Listed below are 15 crystals that contain niobium with their maximum zone-centre phonon frequency without LO shift and mean nearest-neighbour distance, as obtained from LDA calculations in SIESTA.

| crystal | structure | max. phonon at Γ, no LO shift (cm⁻¹) | mean nearest-neighbour distance (Å) |
|---|---|---|---|
| NbBO4 | I4_1/amd | 1011.3 | 1.55 |
| Nb3RuO8 | Immm | 774.7 | 1.99 |
| NbVC | P3m1 | 668.0 | 2.07 |
| NbBiC2 | R3m | 726.3 | 2.12 |
| NbC | P6_3/mmc | 701.9 | 2.12 |
| ZrNbO4 | R-3m | 589.6 | 2.14 |
| K2TaNbO6 | P4/mmm | 862.5 | 2.14 |
| ZrNbN2 | P-6m2 | 667.0 | 2.21 |
| NbSbS4 | P-6m2 | 372.4 | 2.55 |
| NbGe | rock salt | 272.9 | 2.59 |
| TiNbRu2 | Heusler | 225.4 | 2.67 |
| NbMo3 | Immm | 275.1 | 2.71 |
| NbTe2 | P6_3/mmc | 264.5 | 2.78 |
| TaNbBi2 | Imm2 | 217.2 | 2.85 |
| HfNb3 | P-6m2 | 237.4 | 2.87 |

Of all entries, HfNb3 has the largest mean nearest-neighbour distance, at 2.87 Å, and NbBO4 the smallest, at 1.55 Å. In general, a higher maximum zone-centre phonon frequency without LO shift goes with a smaller mean nearest-neighbour distance in this table, although the relation does not hold for every pair. An exception to this tendency is K2TaNbO6: its maximum zone-centre phonon frequency without LO shift is higher than that of NbVC (862.5 cm⁻¹ against 668.0 cm⁻¹), yet its mean nearest-neighbour distance is larger (2.14 Å against 2.07 Å).